Each of the 16 point defects in crystals that contain silicon below appears with its maximum atomic spin moment and gap between filled and empty levels, computed with PBEsol in GPAW. Before these calculations, all structures had been relaxed with PBE.

\begin{tabular}{lrrrr}
\hline
crystal & crystal structure & defect & max. spin moment of an atom (μB) & gap between filled and empty levels (eV) \\
\hline
SiGeO4 & C2 & N-doped, cell of 36 atoms & 0.32 & 0.968 \\
NaLiSi2Ge2N6 & Cm & 5.56\% C & 0.23 & 0.846 \\
MgSiO3 & C2/m & Cu-doped, cell of 30 atoms & 0.64 & 0.734 \\
SiO2 & P1 & N-doped, cell of 24 atoms & 0.29 & 0.718 \\
Si3SnO8 & C2/m & 12.5\% N & 0.31 & 0.593 \\
ZnSiN2 & P3m1 & N vacancy (next to 1 Si), cell of 35 atoms & 0.14 & 0.079 \\
Si5GeN8 & Pm & Se-doped, cell of 28 atoms & 0.12 & 0.038 \\
TiSiC2 & P6\_3mc & 25\% Bi & 0.22 & 0.000 \\
SiC7 & P-42m & Si vacancy, −1\% biaxial strain in the (001) plane, cell of 31 atoms & 0.17 & 0.000 \\
YNbSi2O8 & I-4m2 & 25\% Ga & 0.08 & 0.000 \\
Si2GeO6 & C2 & Al-doped, cell of 36 atoms & 0.11 & 0.000 \\
Si13Ge & R3m & Si vacancy (site 2 of 13), cell of 41 atoms & 0.01 & 0.000 \\
Mg2SiGeO6 & R3 & Mg-on-Ge antisite, cell of 40 atoms & 0.11 & 0.000 \\
Si3SnC4 & P-43m & Sn interstitial, cell of 33 atoms & 0.00 & 0.000 \\
TiSiO4 & F-43m & 25\% Al & 0.06 & 0.000 \\
ZrHfSi2O8 & I-4m2 & Si vacancy (site 2 of 2), cell of 35 atoms & 0.51 & 0.000 \\
\hline
\end{tabular}

At 0.64 μB, the maximum atomic spin moment of Cu-doped MgSiO3 is the largest in the table, while the Sn interstitial in Si3SnC4 has the smallest, 0.00 μB. Crystals with a larger gap between filled and empty levels mostly have a larger maximum atomic spin moment as well. One case against the tendency: the N vacancy in ZnSiN2, with a larger gap between filled and empty levels than the Si vacancy in ZrHfSi2O8 (0.079 eV against 0.000 eV), has a maximum atomic spin moment of 0.14 μB, which is smaller than the 0.51 μB of the Si vacancy in ZrHfSi2O8.